VASP was used with r2SCAN to calculate the band gaps of the 17 crystals that contain magnesium tabulated below. The calculations use structures previously relaxed with a different method, PBEsol. The mean atomic mass is not a calculated result. It follows directly from the chemical formula.

```
crystal	structure	mean atomic mass (u)	band gap (eV)
MgF2	P6_3/mmc	20.8	6.4
MgBe5B4O12	P2/m	13.8	6.1
MgAl2O4	Imma	20.3	5.6
MgCdF4	P4/mmm	35.5	4.7
MgCl2	P6_3/mmc	31.7	4.3
MgGa2O4	Imma	32.5	3.4
Mg2HfTiO6	P4mm	37.1	3.3
MgZn2O3	I-4m2	33.8	2.0
NaMgSb	P4/nmm	56.4	1.5
Mg2Cd4Te3Se3	P3m1	93.2	1.0
MgPb2SeS2	P3m1	97.0	0.7
CaMgZn4As4	P2/m	62.6	0.5
Mg2Pb	antifluorite	85.3	0.2
Mg3Bi2	P-3m1	98.2	0.2
MgZnCu2	Heusler	54.2	0.0
Mg2MoAs2F	P-6m2	52.2	0.0
MgZnPt	Imma	94.9	0.0
```

Of the crystals in the table, 5 contain oxygen. Their mean band gap is 4.1 eV, whereas the others average 1.6 eV. In most cases, the entries with a higher mean atomic mass are those with a smaller band gap. Mg2Cd4Te3Se3 and Mg2MoAs2F go against this tendency. The mean atomic mass of Mg2Cd4Te3Se3 is higher (93.2 u compared with 52.2 u), but its band gap, at 1.0 eV, is larger than the 0.0 eV of Mg2MoAs2F.